## Maximum atomic spin moments, crystals of space group Pmm2 that contain platinum

The table lists maximum atomic spin moments for 18 crystals of space group Pmm2 that contain platinum, calculated with PBE in FLEUR. The mean atomic mass column comes from the formula, not from the calculations.

\begin{tabular}{lrr}
\hline
crystal & mean atomic mass (u) & max. spin moment of an atom (μB) \\
\hline
Co4Ni2Cu5Pt & 72.2 & 1.83 \\
Fe2Ni3Pd2Pt & 87.0 & 3.17 \\
MnFe2Pt & 90.4 & 3.37 \\
MnCoNi4Pt2 & 92.4 & 3.56 \\
Co4Cu5Pt3 & 94.9 & 1.88 \\
NiCu2Pt & 95.2 & 0.20 \\
MnNi4Pt2Ru & 97.6 & 3.62 \\
MnNi4PdPt2 & 98.3 & 3.45 \\
MnCoPdPt & 103.8 & 3.64 \\
FeNiPdPt & 104.0 & 3.19 \\
Fe2CoNi2Pt3 & 109.2 & 3.09 \\
Fe2CoNiPt3Rh & 114.7 & 3.13 \\
FeCoNi2PdPt3 & 115.5 & 3.14 \\
Co2Ni2PdPt3 & 115.9 & 1.99 \\
Fe2CoPt3Rh2 & 120.2 & 3.13 \\
CoNiPt2 & 126.9 & 1.98 \\
CoCuAuPt & 128.6 & 1.96 \\
MnFe2CoPt8 & 148.9 & 3.67 \\
\hline
\end{tabular}

The maximum atomic spin moment of MnFe2CoPt8, 3.67 μB, is the largest in the table. That of NiCu2Pt, 0.20 μB, is the smallest. Sorting by mean atomic mass gives no clear trend in maximum atomic spin moment. For the 4 crystals that contain copper, mean maximum atomic spin moment is 1.47 μB. For all others it is 3.15 μB.